For 9 films that contain oxygen, the work function, surface energy and density of states near the Fermi level were calculated with LDA in VASP. The results are given below.

| crystal | crystal structure | film | work function (eV) | surface energy (J/m²) | DOS within 0.2 eV of the Fermi level (states/eV per atom) |
|---|---|---|---|---|---|
| VO2(100) | P4_2/mnm | 6.8 Å | 5.901 | 1.1 | 0.85 |
| VWO4(010) | Cmmm | 13.5 Å | 5.793 | 1.2 | 0.58 |
| CuO(101) | P4_2/mmc | 7.5 Å | 5.675 | 0.9 | 0.68 |
| Mo2P2O(0001) | R-3m | 12.4 Å | 5.038 | 1.1 | 0.78 |
| TiNbO4(100) | Cmmm | 13.1 Å | 5.029 | 1.0 | 0.50 |
| CoPdO2(11-20) | R-3m | 8.4 Å | 4.969 | 2.0 | 0.54 |
| MgCuO2(001) | I4_1/amd | 6.8 Å | 4.811 | 0.6 | 0.36 |
| NaFeO2(11-20) | R-3m | 5.7 Å | 3.529 | 1.5 | 0.52 |
| TiO(010) | C2/m | 8.2 Å | 3.071 | 1.6 | 0.41 |

The largest and smallest values of density of states near the Fermi level are found for VO2(100) (0.85 states/eV per atom) and MgCuO2(001) (0.36 states/eV per atom) respectively. The work function mostly increases along with the density of states near the Fermi level, with some exceptions. Mo2P2O(0001) is an exception to this: its density of states near the Fermi level is higher than that of VWO4(010) (0.78 states/eV per atom against 0.58 states/eV per atom), yet its work function is smaller (5.038 eV against 5.793 eV).